Exercise: comparing median optical transition energy, reflectance at 589 nm and band gap across crystals with the cubic perovskite structure

Here are 8 crystals with the cubic perovskite structure together with their median optical transition energy, reflectance at 589 nm and band gap. These values are calculated, not measured: the method is mBJ, and the program is VASP 6.6.1. The structures used here were relaxed beforehand with HSE06.

| crystal | median optical transition energy (eV) | reflectance at 589 nm (%) | band gap (eV) |
|---|---|---|---|
| LaInO3 | 7.11 | 15 | 1.8 |
| LaYO3 | 6.36 | 22 | 1.8 |
| ZrGeO3 | 5.48 | 22 | 2.3 |
| HfGeO3 | 5.55 | 21 | 2.4 |
| TiGeO3 | 5.58 | 24 | 2.6 |
| GeSnO3 | 5.53 | 18 | 2.8 |
| GeSiO3 | 7.11 | 17 | 3.3 |
| LaAlO3 | 9.73 | 12 | 4.2 |

- Now compare reflectance at 589 nm with median optical transition energy. On the whole, the crystals with a higher reflectance at 589 nm are the ones whose median optical transition energy is lower.
- Compare LaYO3 and GeSnO3. LaYO3 has the higher reflectance at 589 nm, 22 % against 18 %. But its median optical transition energy, 6.36 eV, is higher than the 5.53 eV of GeSnO3.
- The mean median optical transition energy is 7.73 eV for the 3 crystals that contain lanthanum and 5.85 eV for those that do not.